We list 6 sheets that contain bismuth in the table below. Each row shows the ionisation energy and electron affinity of one crystal. These values were computed with TPSS in VASP. The geometries come from an earlier relaxation with PBEsol, a separate method.

| crystal | ionisation energy (eV) | electron affinity (eV) |
|---|---|---|
| GaBiS3 | 6.07 | 4.17 |
| BiSbS3 | 5.84 | 4.27 |
| Bi2S3 | 5.91 | 4.27 |
| BiSb3Te4Se2 | 5.07 | 4.34 |
| BiAsS3 | 5.86 | 4.40 |
| BiPS3 | 5.62 | 4.78 |

Crystals with a larger electron affinity mostly have a lower ionisation energy. BiAsS3 and BiSbS3 go against this tendency. The electron affinity of BiAsS3 is larger, at 4.40 eV against 4.27 eV. Yet its ionisation energy is higher, at 5.86 eV against 5.84 eV.